The mean nearest-neighbour distance and surface energy of 12 films with (11-20) faces that contain bromine were obtained from PET-OMat-S calculations run in UPET, and the results are tabulated here.

```json
[
  {"crystal": "Hg2PBr(11-20)", "crystal structure": "R3m", "film": "4.3 Å", "mean nearest-neighbour distance (Å)": 2.48, "surface energy (J/m²)": 0.016},
  {"crystal": "Cu3Ag2BrCl4(11-20)", "crystal structure": "R3m", "film": "3.9 Å", "mean nearest-neighbour distance (Å)": 2.33, "surface energy (J/m²)": 0.044},
  {"crystal": "ZnHgBiBr(11-20)", "crystal structure": "P3m1", "film": "4.7 Å", "mean nearest-neighbour distance (Å)": 2.68, "surface energy (J/m²)": 0.050},
  {"crystal": "Cs4PBr(11-20)", "crystal structure": "R-3m", "film": "12.5 Å", "mean nearest-neighbour distance (Å)": 3.46, "surface energy (J/m²)": 0.082},
  {"crystal": "Na3I2Br(11-20)", "crystal structure": "P-6m2", "film": "4.3 Å", "mean nearest-neighbour distance (Å)": 2.96, "surface energy (J/m²)": 0.094},
  {"crystal": "KBrO3(11-20)", "crystal structure": "R3m", "film": "9.1 Å", "mean nearest-neighbour distance (Å)": 1.91, "surface energy (J/m²)": 0.106},
  {"crystal": "CrCuAsBr(11-20)", "crystal structure": "R3m", "film": "3.7 Å", "mean nearest-neighbour distance (Å)": 2.42, "surface energy (J/m²)": 0.116},
  {"crystal": "CsKBr2(11-20)", "crystal structure": "R-3m", "film": "9.9 Å", "mean nearest-neighbour distance (Å)": 3.33, "surface energy (J/m²)": 0.162},
  {"crystal": "Ag2BrCl(11-20)", "crystal structure": "R-3m", "film": "8.1 Å", "mean nearest-neighbour distance (Å)": 2.64, "surface energy (J/m²)": 0.220},
  {"crystal": "Li4BrCl3(11-20)", "crystal structure": "R-3m", "film": "7.4 Å", "mean nearest-neighbour distance (Å)": 2.38, "surface energy (J/m²)": 0.236},
  {"crystal": "Na5BrCl4(11-20)", "crystal structure": "R-3m", "film": "6.0 Å", "mean nearest-neighbour distance (Å)": 2.80, "surface energy (J/m²)": 0.312},
  {"crystal": "GaAgBrN(11-20)", "crystal structure": "R3m", "film": "5.0 Å", "mean nearest-neighbour distance (Å)": 2.10, "surface energy (J/m²)": 0.450}
]
```

Within this table, no clear connection was found between the mean nearest-neighbour distance of a crystal and its surface energy. No crystal in the table had a mean nearest-neighbour distance above that of Cs4PBr(11-20), which was 3.46 Å, or below that of KBrO3(11-20), which was 1.91 Å.